Cohesive energies of crystals of space group I-42d

For 10 crystals of space group I-42d I calculated the cohesive energies with AFQMC in the unnamed plane-wave code. The results are in the table that follows. All structures used here had already been relaxed with r2SCAN. Mean atomic masses are taken from the formulas, not from the calculations.

```
crystal  mean atomic mass (u)  cohesive energy (eV/atom)
SnSe2                   92.22                       3.26
SnS2                    60.94                       3.58
AgAsN2                  52.70                       3.43
AgPN2                   41.71                       4.17
CuBS2                   34.62                       4.42
CuPN2                   30.63                       4.50
LiAlS2                  24.51                       4.34
NaPN2                   20.49                       4.35
LiBS2                   20.47                       4.38
LiAlO2                  16.48                       5.68
```

The cohesive energy ranges from 3.26 eV/atom for SnSe2 to 5.68 eV/atom for LiAlO2. Cohesive energy and mean atomic mass broadly move in opposite directions. Most crystals with a higher cohesive energy have a lower mean atomic mass. Not every crystal fits. Compared with LiAlS2, CuBS2 has a higher cohesive energy (4.42 eV/atom versus 4.34 eV/atom) but a higher mean atomic mass (34.62 u versus 24.51 u). A further counterexample is CuPN2 compared with NaPN2. The cohesive energy of CuPN2 is higher (4.50 eV/atom vs. 4.35 eV/atom), while its mean atomic mass of 30.63 u is higher than the 20.49 u I computed for NaPN2.